### Calculated mean nearest-neighbour distance and bulk modulus for crystals that contain tungsten

For 12 crystals that contain tungsten, the mean nearest-neighbour distance and bulk modulus were calculated with PET-OMat-S, using UPET, and the results are collected in the following table. The mean atomic mass follows from the formula and is therefore not a calculated result.

```
crystal	structure	mean atomic mass (u)	mean nearest-neighbour distance (Å)	bulk modulus (GPa)
W6Mo	C2/m	171.28	2.75	287.0
TaNbW2	P4/mmm	160.38	2.81	231.1
TaNb2W3	C2/m	153.05	2.77	227.1
TiNi3Ir3W	Pmm2	123.06	2.62	255.1
TiIn6W	C2/m	115.08	2.98	76.2
NbAlRhW	P4mm	101.66	2.70	189.6
Hf2WC3	I4/mmm	96.14	2.23	258.6
TaW2MoC4	Amm2	86.58	2.21	343.0
Ta2WMoC4	Amm2	86.22	2.20	315.4
Zr2HfWSi4	Pm	82.14	2.57	157.8
NbCo6W	P-6m2	78.79	2.50	238.1
CrWMo2N4	P3m1	60.47	2.12	295.3
```

The highest bulk modulus is found for TaW2MoC4 and the lowest for TiIn6W. In general, a larger mean nearest-neighbour distance goes together with a lower bulk modulus. Not every pair follows this pattern. For W6Mo the mean nearest-neighbour distance is 2.75 Å and for Zr2HfWSi4 it is 2.57 Å, so W6Mo has the larger mean nearest-neighbour distance, yet the bulk modulus of W6Mo, 287.0 GPa, is higher than the 157.8 GPa of Zr2HfWSi4. Likewise, TaNbW2 has a larger mean nearest-neighbour distance than NbAlRhW, 2.81 Å as opposed to 2.70 Å, but its bulk modulus of 231.1 GPa is higher than that of NbAlRhW, which is 189.6 GPa. Separating the 4 crystals that contain molybdenum from the others gives mean bulk moduli of 310.2 GPa and 204.2 GPa, respectively.